### Band gap and density of crystals that contain bromine

The table below lists the band gap and density of 10 crystals that contain bromine, all calculated with PBE in GPAW 26.7.0.

```
crystal	structure	band gap (eV)	density (g/cm³)
Cs2Cd2Br3Cl3	P-6m2	3.15	4.0
RbGeBr3	cubic perovskite	0.65	3.8
CsGeBr3	R3m	1.47	3.8
Cs2CaSnBr6	P4/mmm	1.31	3.8
Cs3Br2F	P-6m2	4.23	3.8
LiCuHBr	R3m	2.27	3.6
Rb2BrF	P4/mbm	3.60	3.5
K2WBrCl5	I4mm	0.00	3.4
KTiPBr2	P-6m2	0.00	3.2
NaBr	NiAs type	3.50	3.0
```

We see no clear link between the band gap and the density among these crystals.